Calculated values only: volume per atom and maximum atomic spin moment of 12 crystals of space group Amm2, obtained with the unnamed plane-wave code at the PBEsol level.

```
crystal,volume per atom (Å³),max. spin moment of an atom (μB)
GdYGe2,22.3,6.999
LiZr2FeO6,13.8,3.521
NaZr2FeO6,13.9,3.510
RbZr2FeO6,14.1,3.506
KZr2FeO6,14.0,3.503
Fe3CoAuPd,12.8,2.802
Fe3CoCuPd,11.8,2.749
Fe3NiSi2,10.6,1.796
Mn5FeSn2,13.2,1.614
Th2FeReB8,10.6,1.067
TiFeCoO5,10.0,0.880
Co3PtSi4,11.8,0.427
```

At 6.999 μB, the maximum atomic spin moment of GdYGe2 is the largest in the set, while Co3PtSi4 sits at the bottom with 0.427 μB. A larger volume per atom tends to come with a larger maximum atomic spin moment in this set. Compare RbZr2FeO6 with LiZr2FeO6. The volume per atom of RbZr2FeO6 is 14.1 Å³, that of LiZr2FeO6 13.8 Å³, and yet the maximum atomic spin moment of RbZr2FeO6 (3.506 μB) is smaller than that of LiZr2FeO6 (3.521 μB). Calculations of this kind do not show whether all of these crystals can be made. Some exist only on paper.